# Computed band gap and formation energy for crystals that contain yttrium

I calculated the band gap and formation energy of 17 crystals that contain yttrium with r2SCAN in GPAW 26.7.0 and list the results in the table below. The mean atomic mass is taken from the formula of each crystal and does not come from the computations.

| crystal | mean atomic mass (u) | band gap (eV) | formation energy (eV/atom) |
|---|---|---|---|
| Y2Ti2O7 (Fd-3m) | 35.0 | 3.3 | -3.65 |
| YScAl4 (Pmma) | 40.3 | 0.0 | -0.57 |
| YScN2 (P4/nmm) | 40.5 | 0.5 | -2.03 |
| Y6ScInN8 (C2/m) | 50.3 | 0.9 | -1.73 |
| Y3ScIn2N6 (Pmmm) | 52.1 | 0.8 | -1.28 |
| YNbN2 (P3m1) | 52.5 | 0.0 | -1.45 |
| LaYTaNbO8 (P2) | 52.5 | 4.1 | -3.49 |
| YRu2Si2 (I4/mmm) | 69.4 | 0.0 | -0.97 |
| YMgAg (P6_3/mmc) | 73.7 | 0.0 | -0.21 |
| YCuAs2 (P4/nmm) | 75.6 | 0.0 | -0.95 |
| Y4AsPSe3 (P-6m2) | 77.6 | 0.0 | -1.67 |
| YInCo2 (Pmma) | 80.4 | 0.0 | -0.33 |
| YRu2 (P6_3/mmc) | 97.0 | 0.0 | -0.34 |
| Ba2YInSe5 (Cmc2_1) | 97.0 | 1.6 | -1.92 |
| YNb5VSn6 (Cmm2) | 101.3 | 0.0 | -0.34 |
| YAuGe (P6_3mc) | 119.5 | 0.0 | -0.94 |
| Y2Au2GeSn (P3m1) | 127.2 | 0.0 | -0.92 |

YMgAg shows the highest formation energy in the table, -0.21 eV/atom, while Y2Ti2O7 shows the lowest, -3.65 eV/atom. I observe a tendency for the formation energy to decrease as the band gap increases, with some exceptions. An exception is found for Y6ScInN8 and YScN2: the band gap of Y6ScInN8 is larger (0.9 eV against 0.5 eV), yet its formation energy is higher (-1.73 eV/atom against -2.03 eV/atom).